## Table of maximum gap near the Fermi level and defect formation energy across point defects in crystals that contain gallium

This memo covers 8 point defects in crystals that contain gallium. Their maximum gap near the Fermi level and defect formation energy come from PBEsol calculations run in Quantum ESPRESSO and are given in the table that follows.

\begin{tabular}{lrrrr}
\hline
crystal & crystal structure & defect & max. gap near the Fermi level (eV) & defect formation energy (eV) \\
\hline
Ga3In2N5 & R3m & Ga-on-In antisite (site 2 of 2), cell of 30 atoms & 0.32 & -1.432 \\
GaInN2 & P3m1 & O interstitial, cell of 37 atoms & 0.40 & 0.392 \\
ZnGaTlO4 & R3m & Tl vacancy, cell of 27 atoms & 0.68 & 6.207 \\
AlGa2P3 & Imm2 & P-on-Al antisite, cell of 30 atoms & 0.86 & 3.038 \\
GaAl3N4 & Pm & N interstitial, cell of 33 atoms & 1.74 & 4.386 \\
Al4Ga3InN8 & Pm & Ga-on-Al antisite (site 1 of 4), cell of 32 atoms & 2.10 & 1.721 \\
AlGa2InO6 & R3 & In-on-Al antisite, cell of 40 atoms & 2.55 & 4.221 \\
GaBN2 & P3m1 & B-on-Ga antisite, cell of 36 atoms & 3.39 & -1.833 \\
\hline
\end{tabular}

Comparing the maximum gap near the Fermi level column with the defect formation energy column, we find no clear pattern between the two. The 5 crystals that contain nitrogen have a mean defect formation energy of 0.647 eV. The others average 4.489 eV. The highest defect formation energy in the table belongs to the Tl vacancy in ZnGaTlO4, and the lowest defect formation energy belongs to the B-on-Ga antisite in GaBN2.

All defects here are neutral. Their energies refer to atoms exchanged with the pure elements.